### Table of net spin moment per atom, density of states near the Fermi level and degree of spin polarisation near the Fermi level for crystals of two elements

Below are the net spin moment per atom, density of states near the Fermi level and degree of spin polarisation near the Fermi level for 9 crystals of two elements. All values were calculated with AM05 using Quantum ESPRESSO 7.5.

\begin{tabular}{lrrr}
\hline
crystal & net moment per atom (μB) & DOS within 0.2 eV of the Fermi level (states/eV per atom) & degree of spin polarisation (\%) \\
\hline
TiTa2 (cubic Laves) & 0.154 & 2.21 & 11.4 \\
NiPd (WC type) & 0.546 & 1.92 & 82.3 \\
Ni3Pt (Cu3Au type) & 0.508 & 1.74 & 56.5 \\
NiPt (R-3m) & 0.502 & 1.50 & 65.8 \\
AlFe (CsCl type) & 0.330 & 1.07 & 69.0 \\
VPt3 (Cu3Au type) & 0.310 & 1.07 & 74.1 \\
NiO (zinc blende) & 0.884 & 0.90 & 44.6 \\
FePd3 (Cu3Au type) & 1.092 & 0.87 & 48.4 \\
FePt (R-3m) & 1.583 & 0.76 & 50.2 \\
\hline
\end{tabular}

A larger net spin moment per atom mostly goes with a lower density of states near the Fermi level in this table. Compare NiPd with VPt3. The net spin moment per atom of NiPd is larger (0.546 μB against 0.310 μB), while its density of states near the Fermi level is higher (1.92 states/eV per atom against 1.07 states/eV per atom). Splitting the table, the 3 crystals that contain iron give a mean density of states near the Fermi level of 0.90 states/eV per atom and the remaining ones 1.56 states/eV per atom. For the density of states near the Fermi level, the extremes are TiTa2 at 2.21 states/eV per atom and FePt at 0.76 states/eV per atom.